This table holds calculated values of the electron affinity, minimum direct gap and ionisation energy for 9 single layers. All calculations used optB86b-vdW and were run in VASP. The geometries used here come from an earlier relaxation with rev-vdW-DF2.

| crystal | electron affinity (eV) | minimum direct gap (eV) | ionisation energy (eV) |
|---|---|---|---|
| GeSnSb4Te8 | 4.348 | 0.785 | 4.9 |
| GeSe | 3.483 | 1.135 | 4.6 |
| WTeSe | 3.807 | 1.195 | 5.0 |
| ZrSe2 | 5.274 | 1.091 | 5.7 |
| PtSeS | 4.602 | 1.672 | 6.1 |
| MoTe2 | 3.953 | 1.106 | 5.1 |
| Ge2SeS | 3.389 | 1.435 | 4.8 |
| GeS | 3.469 | 1.679 | 5.1 |
| BN | 1.732 | 4.692 | 5.9 |

- As a rule, the electron affinity tends to be smaller where the minimum direct gap is larger.
- Compare PtSeS and GeSe: PtSeS has a larger minimum direct gap, 1.672 eV against 1.135 eV, and still its electron affinity of 4.602 eV is larger than the 3.483 eV of GeSe.
- BN has the largest minimum direct gap in the table, 4.692 eV, and GeSnSb4Te8 the smallest, 0.785 eV.